# Point defects in crystals that contain aluminium: defect formation energy and gap between filled and empty levels

The table below lists 8 point defects in crystals that contain aluminium with their defect formation energy and gap between filled and empty levels, all calculated with PBE in Quantum ESPRESSO.

| crystal | crystal structure | defect | defect formation energy (eV) | gap between filled and empty levels (eV) |
|---|---|---|---|---|
| AlGaPN | P3m1 | N-on-Ga antisite, cell of 36 atoms | 5.0 | 0.000 |
| Al5AsP4 | R3m | P vacancy (site 1 of 4), cell of 29 atoms | 4.1 | 0.000 |
| Al5GaP6 | C222 | P vacancy (next to 3 Al and 1 Ga), cell of 23 atoms | 3.9 | 0.000 |
| GaAl3As4 | Pm | As vacancy (site 7 of 8), cell of 31 atoms | 3.8 | 0.000 |
| Al2Ga4Sb3P3 | P-4m2 | P vacancy (next to 2 Al and 2 Ga), cell of 23 atoms | 2.7 | 0.000 |
| Al2PN | R3m | Li interstitial, +0.75% biaxial strain in the (0001) plane, cell of 29 atoms | -0.1 | 0.000 |
| Al8Sb3As2P3 | P3m1 | As-on-Sb antisite (site 1 of 3), cell of 48 atoms | -0.9 | 0.111 |
| Al2GaN3 | P3m1 | Al-on-Ga antisite, +2% biaxial strain in the (0001) plane, cell of 24 atoms | -1.8 | 2.820 |

The extremes of the defect formation energy are the N-on-Ga antisite in AlGaPN at 5.0 eV and the Al-on-Ga antisite in Al2GaN3 at -1.8 eV. There is a tendency for the defect formation energy to be lower where the gap between filled and empty levels is larger.